# Films that contain cadmium: calculated electron affinity, ionisation energy and minimum direct gap

The electron affinity, ionisation energy and minimum direct gap of 17 films that contain cadmium were obtained from PBE calculations performed with VASP and are collected in the table. The calculations were based on structures relaxed in advance with PBEsol.

| crystal | crystal structure | film | electron affinity (eV) | ionisation energy (eV) | minimum direct gap (eV) |
|---|---|---|---|---|---|
| NaLaCd4P4(100) | P2/m | 21.0 Å | 3.3 | 4.259 | 0.95 |
| Mg2CdO3(110) | I4/mmm | 8.9 Å | 3.1 | 4.578 | 2.18 |
| Cd2P3I(001) | C2/c | 7.4 Å | 4.5 | 4.731 | 0.36 |
| ZnCdHgTe3(010) | Imm2 | 9.0 Å | 3.9 | 5.025 | 1.17 |
| CdSiN2(11-20) | R3m | 6.3 Å | 4.5 | 5.226 | 0.80 |
| ZnCdTe2(11-20) | – | 9 Å, Te at the surface | 3.6 | 5.233 | 1.64 |
| Cd2PI(11-20) | R3m | 8.7 Å | 3.9 | 5.299 | 1.44 |
| CdHgTeS(11-20) | R3m | 8.7 Å | 4.4 | 5.338 | 0.94 |
| Cd3Te2Se(100) | Imm2 | 9.0 Å | 3.9 | 5.380 | 1.47 |
| CdGeAsP(11-20) | R3m | 4.1 Å | 4.3 | 5.394 | 1.14 |
| ZnCd2SeS2(010) | Imm2 | 6.1 Å | 3.8 | 5.476 | 1.66 |
| Cd3TeSeS(11-20) | P3m1 | 4.3 Å | 3.6 | 5.620 | 2.02 |
| CdS(10-10) | wurtzite | 3.6 Å | 3.7 | 5.680 | 2.02 |
| ZnCdTeSe(11-20) | P3m1 | 4.3 Å | 3.3 | 5.722 | 2.41 |
| ZnCdSe2(010) | Cm | 4.1 Å | 3.5 | 5.902 | 2.41 |
| Na2CdCl4(010) | Pbam | 11.8 Å | 3.1 | 7.054 | 4.05 |
| CdSO4(100) | Pmn2_1 | 16.3 Å | 4.6 | 7.625 | 3.43 |

The minimum direct gap ranges from 0.36 eV for Cd2P3I(001) to 4.05 eV for Na2CdCl4(010). A tendency is observed for the minimum direct gap to be larger where the ionisation energy is higher. A departure from this tendency is seen for CdGeAsP(11-20) and Mg2CdO3(110). Although the ionisation energy of CdGeAsP(11-20) (5.394 eV) is higher than that of Mg2CdO3(110) (4.578 eV), its minimum direct gap is smaller, at 1.14 eV against 2.18 eV. Averaged over the 4 crystals that contain phosphorus, the minimum direct gap is 0.97 eV. For the remaining crystals, the average is 2.02 eV.